## Table of gap between filled and empty levels and maximum atomic spin moment, point defects in crystals that contain oxygen

This table holds calculated gap between filled and empty levels and maximum atomic spin moment for 8 point defects in crystals that contain oxygen. The method was HSE06, and the program was VASP 6.6.1. The crystal structures were relaxed beforehand with r2SCAN.

| crystal | crystal structure | defect | gap between filled and empty levels (eV) | max. spin moment of an atom (μB) |
|---|---|---|---|---|
| Cu2O | Pn-3m | Mn-doped, cell of 48 atoms | 0.682 | 4.2 |
| TiNiO3 | R-3 | F-doped, cell of 40 atoms | 0.483 | 1.7 |
| LiTaO3 | R3c | In-doped, cell of 40 atoms | 1.148 | 0.5 |
| MgO | rock salt | As-doped, cell of 54 atoms | 0.626 | 0.4 |
| Ta2O5 | Pmmn | 25% Zr | 0.000 | 0.3 |
| PbTiO3 | P4mm | Sb-doped, cell of 40 atoms | 0.000 | 0.2 |
| MgTiO3 | R-3 | 12.5% Nb | 0.000 | 0.1 |
| In2Si2O7 | Fd-3m | Cd-doped, cell of 44 atoms | 0.000 | 0.1 |

In most cases, where the maximum atomic spin moment is larger, the gap between filled and empty levels is larger. Mn-doped Cu2O goes against this. Its maximum atomic spin moment is larger than that of In-doped LiTaO3 (4.2 μB against 0.5 μB). Yet its gap between filled and empty levels is smaller (0.682 eV against 1.148 eV).